## Computed maximum zone-centre phonon frequency without LO shift, minimum optical phonon frequency and density for crystals of space group P6_3/mmc

Here we look at 9 crystals of space group P6_3/mmc. For each one, the maximum zone-centre phonon frequency without LO shift, minimum optical phonon frequency and density were computed with SevenNet-l3i5, using SevenNet 0.13.0, and the results are collected in the table.

| crystal | max. phonon at Γ, no LO shift (cm⁻¹) | min. optical phonon at Γ (cm⁻¹) | density (g/cm³) |
|---|---|---|---|
| Mg2GaInO5 | 630.17 | 45 | 4.752 |
| Ti3GaN2 | 593.02 | 63 | 5.615 |
| V2SnC | 553.55 | 57 | 7.030 |
| Ga2Cd4O7 | 538.30 | 12 | 6.246 |
| HgBiO2 | 389.75 | −151 | 9.031 |
| CoIrSi | 368.74 | −87 | 12.490 |
| AlInSe3 | 326.76 | −65 | 5.017 |
| Fe2Pd | 260.55 | −110 | 8.872 |
| Na3P | 221.88 | 80 | 1.767 |

Sort the rows by density and the minimum optical phonon frequency mostly drops as you go, so a higher density usually means a lower minimum optical phonon frequency. Not every pair follows this rule. V2SnC has a higher density than AlInSe3 (7.030 g/cm³ against 5.017 g/cm³), yet its minimum optical phonon frequency is higher: 57 cm⁻¹ against −65 cm⁻¹. The highest density belongs to CoIrSi (12.490 g/cm³), the lowest to Na3P (1.767 g/cm³).

A negative number among the phonon frequencies is the usual way of writing an imaginary frequency. If you see one, you can conclude that the structure, as given, is not stable.